Computed band gap, lattice parameter c and formation energy for crystals of space group Cc that contain nitrogen

This entry gives the calculated band gap, lattice parameter c and formation energy for 6 crystals of space group Cc that contain nitrogen, obtained with LDA in CP2K.

```
crystal     band gap (eV)   c (Å)  formation energy (eV/atom)
Si3Sn3N8            1.871  5.9372                      -0.667
Si3GeSn2N8          2.450  5.8966                      -0.791
Ca2MgN2             0.984  6.2584                      -0.956
Si3Ge3N8            3.864  5.7242                      -0.970
Si5GeN8             4.519  5.6426                      -1.321
TiGeN2O             2.556  5.1760                      -1.473
```

Crystals with a larger lattice parameter c tend to have a smaller band gap, though not in every case. One exception involves Si3Ge3N8 and TiGeN2O. The lattice parameter c of Si3Ge3N8 (5.7242 Å) exceeds that of TiGeN2O (5.1760 Å), while its band gap (3.864 eV) is larger than that of TiGeN2O (2.556 eV). The table places Ca2MgN2 at the top in lattice parameter c with 6.2584 Å and TiGeN2O at the bottom with 5.1760 Å.